Take 17 crystals that contain zinc. Their transverse speed of sound and elastic constant C44 were worked out with PBEsol in GPAW 26.7.0, and that is what the table shows.

\begin{tabular}{lrr}
\hline
crystal & transverse speed of sound (km/s) & C44 (GPa) \\
\hline
Zn2Cd2Te3Se (P3m1) & 1.72 & 14.4 \\
Zn2CdTe2Se (I-4m2) & 1.89 & 27.0 \\
ZnHgS2 (R3m) & 1.89 & 20.3 \\
Zn3Cd3Se5S (P3m1) & 1.93 & 16.7 \\
ZnCdSe2 (P-4m2) & 1.94 & 29.1 \\
MgZnHgS3 (P3m1) & 2.03 & 16.9 \\
ZnPt3 (Cu3Au type) & 2.08 & 109.9 \\
Zn3HgSeS3 (P3m1) & 2.16 & 21.4 \\
LuZnAgP2 (P3m1) & 2.45 & 35.3 \\
YZn (CsCl type) & 2.45 & 47.4 \\
MnZn2 (P4/mmm) & 2.51 & 69.4 \\
Zn2AlAgS4 (I-42m) & 2.61 & 38.0 \\
Sc2ZnPd (Heusler) & 2.61 & 52.3 \\
MgZn4S5 (I-4) & 2.82 & 41.8 \\
VZn3 (Cu3Au type) & 3.13 & 100.2 \\
ZnO (rock salt) & 3.20 & 84.6 \\
Mg3ZnS4 (Pm-3m) & 4.08 & 53.9 \\
\hline
\end{tabular}

There is a tendency here: where the elastic constant C44 is higher, the transverse speed of sound is usually higher too. An exception is ZnPt3: its elastic constant C44 is higher than that of MgZn4S5 (109.9 GPa against 41.8 GPa), yet its transverse speed of sound is lower (2.08 km/s against 2.82 km/s). If you run down the column, ZnPt3 has the highest elastic constant C44 at 109.9 GPa, and Zn2Cd2Te3Se has the lowest at 14.4 GPa.